Outward shift of the neighbours, maximum shift of a host atom and defect formation energy for a set of zirconium vacancies

The following table gives calculated values for 10 zirconium vacancies: the outward shift of the neighbours, maximum shift of a host atom and defect formation energy, obtained with PBEsol in VASP.

```
crystal    crystal structure                                              defect  mean outward shift of neighbours (Å)  max. shift of a host atom (Å)  defect formation energy (eV)
ScZrCu2               P4/mmm                        Zr vacancy, cell of 31 atoms                                 -0.01                           0.17                         2.020
Zr2CuSb3               P-4m2                        Zr vacancy, cell of 23 atoms                                 -0.03                           0.20                         3.033
Zr4Co7Ge6              Im-3m                        Zr vacancy, cell of 33 atoms                                 -0.07                           0.16                         3.670
ZrTiWSi6                  P2                        Zr vacancy, cell of 35 atoms                                 -0.10                           0.16                         3.908
ZrSiTe                P4/nmm                        Zr vacancy, cell of 23 atoms                                 -0.07                           0.13                         4.301
Zr4CN3                 Pm-3m  Zr vacancy (next to 2 C and 4 N), cell of 31 atoms                                  0.08                           0.08                         5.141
Zr2Hf2CN3              P-3m1                        Zr vacancy, cell of 31 atoms                                  0.10                           0.11                         5.220
ZrHfCN                  P3m1                        Zr vacancy, cell of 35 atoms                                  0.11                           0.13                         6.527
Zr3HfC4               P4/mmm          Zr vacancy (site 2 of 2), cell of 31 atoms                                  0.09                           0.09                         9.467
Mg2ZrO4                 Imma                        Zr vacancy, cell of 27 atoms                                  0.20                           0.25                        15.869
```

With 0.20 Å, the outward shift of the neighbours of the Zr vacancy in Mg2ZrO4 is the largest in the table. The outward shift of the neighbours of the Zr vacancy in ZrTiWSi6, -0.10 Å, is the smallest. Crystals with a larger outward shift of the neighbours tend to have a higher defect formation energy as well, though not without exception. The trend does not hold for the Zr vacancy in ScZrCu2 and the Zr vacancy in ZrTiWSi6. Although the Zr vacancy in ScZrCu2 has the larger outward shift of the neighbours, -0.01 Å compared with -0.10 Å, its defect formation energy of 2.020 eV is lower than that of the Zr vacancy in ZrTiWSi6, 3.908 eV. Averaged over the 4 crystals that contain carbon, the outward shift of the neighbours comes to 0.10 Å, compared with -0.01 Å for the rest. All defects are taken as neutral. Their energies refer to atoms exchanged with the pure elements.